## Computed density and volume per atom for a set of crystals that contain rhodium

For 16 crystals that contain rhodium, the density and volume per atom were calculated with SevenNet-0 using SevenNet 0.13.0. The results are given in the table below. The mean atomic mass was not calculated but followed directly from the formula of each crystal.

| crystal | structure | density (g/cm³) | volume per atom (Å³) | mean atomic mass (u) |
|---|---|---|---|---|
| Al4CuRh | Cmmm | 4.6 | 16.6 | 46 |
| SrRh2P2 | I4/mmm | 6.2 | 19.1 | 71 |
| Al3CoNiRh | P3m1 | 6.7 | 12.5 | 50 |
| AlRhRu | Pmmm | 7.4 | 17.2 | 77 |
| PtRhO4 | Cmmm | 9.0 | 11.1 | 60 |
| Rh2P | antifluorite | 9.1 | 14.4 | 79 |
| Cu2Rh | I4/mmm | 9.8 | 12.9 | 77 |
| CrFeRh2 | I4/mmm | 9.9 | 13.2 | 78 |
| CoRh | C2/m | 10.7 | 12.6 | 81 |
| TiTaCo2Rh2Ru2 | Pmmm | 11.4 | 13.7 | 94 |
| AlCuPtRh | F-43m | 11.5 | 14.0 | 97 |
| RhRu | P3m1 | 11.9 | 14.3 | 102 |
| Rh3Ru7 | P-6m2 | 12.0 | 14.1 | 102 |
| RhRu | C2/m | 12.0 | 14.1 | 102 |
| RhRu3 | P-6m2 | 12.0 | 14.0 | 102 |
| Rh3Re | P6_3/mmc | 14.3 | 14.4 | 124 |

The largest volume per atom in the set belonged to SrRh2P2, at 19.1 Å³, while PtRhO4 had the smallest volume per atom, at 11.1 Å³. The volume per atom and the mean atomic mass did not show any consistent trend with respect to each other in this set.